The table lists 10 films that contain iron with their net spin moment per atom, surface energy and density of states near the Fermi level, calculated with PBEsol in GPAW.

| crystal | crystal structure | film | net moment per atom (μB) | surface energy (J/m²) | DOS within 0.2 eV of the Fermi level (states/eV per atom) |
|---|---|---|---|---|---|
| MnFeCoPt(110) | P4mm | 4.0 Å | 2.2 | 2.240 | 0.7 |
| FeCo3(001) | P2/m | 8.1 Å | 1.9 | 2.553 | 1.1 |
| MnFe2Ni3(001) | P2/m | 12.2 Å | 1.6 | 2.547 | 1.1 |
| FeCu(110) | P4/mmm | 3.5 Å | 1.4 | 2.155 | 1.1 |
| MnGaFeBi(100) | Pmn2_1 | 6.2 Å | 1.3 | 1.160 | 0.7 |
| MgFe2O3(001) | I4/mmm | 19.3 Å | 1.3 | 1.007 | 0.5 |
| Fe2AsI(11-20) | P-6m2 | 7.5 Å | 1.3 | 0.914 | 1.0 |
| Fe2NiRu(110) | P4/mmm | 8.4 Å | 1.2 | 2.237 | 1.3 |
| FeSn2(101) | I4/mcm | 4.1 Å | 0.7 | 0.983 | 0.6 |
| FeTe2(001) | Pnnm | 9.6 Å | 0.3 | 1.124 | 0.6 |

Crystals with a higher surface energy mostly have a larger net spin moment per atom as well. FeTe2(001) and Fe2AsI(11-20) run against this. FeTe2(001) has the higher surface energy (1.124 J/m² against 0.914 J/m²), but its net spin moment per atom, 0.3 μB, is smaller than the 1.3 μB of Fe2AsI(11-20).

MnFeCoPt(110) and Fe2NiRu(110) have nearly the same surface energy (2.240 J/m² and 2.237 J/m²) but clearly different net spin moments per atom (2.2 μB and 1.2 μB). Net spin moment per atom: maximum for MnFeCoPt(110) (2.2 μB), minimum for FeTe2(001) (0.3 μB).